For 17 tantalum-doped crystals we computed the density of states near the Fermi level and change in volume per atom at the PBEsol level in GPAW. The results are given in the following table.

```
crystal   crystal structure                      defect  DOS within 0.4 eV of the Fermi level (states/eV per atom)  change in volume (%)
SrGa2                P6/mmm  Ta-doped, cell of 24 atoms                                                       0.44                −10.31
ZrV2            cubic Laves  Ta-doped, cell of 24 atoms                                                       1.71                 −0.98
Zr3NbC4                R-3m  Ta-doped, cell of 32 atoms                                                       0.25                 −0.95
Zr3Hf              P6_3/mmc  Ta-doped, cell of 24 atoms                                                       1.06                 −0.84
ZrCuSiAs             P4/nmm  Ta-doped, cell of 32 atoms                                                       0.23                 −0.78
HfNbC2               P4/mmm  Ta-doped, cell of 32 atoms                                                       0.29                 −0.73
ScFe2           cubic Laves  Ta-doped, cell of 24 atoms                                                       0.85                 −0.53
TiNbAlC               P-3m1  Ta-doped, cell of 32 atoms                                                       0.34                 −0.05
NbWC                 P4/nmm  Ta-doped, cell of 24 atoms                                                       0.49                 −0.04
Nb2PC              P6_3/mmc  Ta-doped, cell of 32 atoms                                                       0.34                 −0.01
NbCo4Mo               F-43m  Ta-doped, cell of 24 atoms                                                       1.66                  0.00
NbMoB4               P6/mmm  Ta-doped, cell of 24 atoms                                                       0.38                  0.00
TiNbC2                 R-3m  Ta-doped, cell of 28 atoms                                                       0.31                  0.02
TiNbCo4               F-43m  Ta-doped, cell of 24 atoms                                                       1.45                  0.17
MoB2                 P6/mmm  Ta-doped, cell of 24 atoms                                                       0.47                  0.69
MoSiGe                 I4mm  Ta-doped, cell of 27 atoms                                                       0.22                  0.91
VC                rock salt  Ta-doped, cell of 32 atoms                                                       0.54                  1.87
```

The highest density of states near the Fermi level in the table belongs to Ta-doped ZrV2 (1.71 states/eV per atom), and the lowest to Ta-doped MoSiGe (0.22 states/eV per atom). We see no clear link between the change in volume per atom and the density of states near the Fermi level for these crystals. On average, the density of states near the Fermi level is 0.37 states/eV per atom for the 7 crystals that contain carbon and 0.85 states/eV per atom for all others.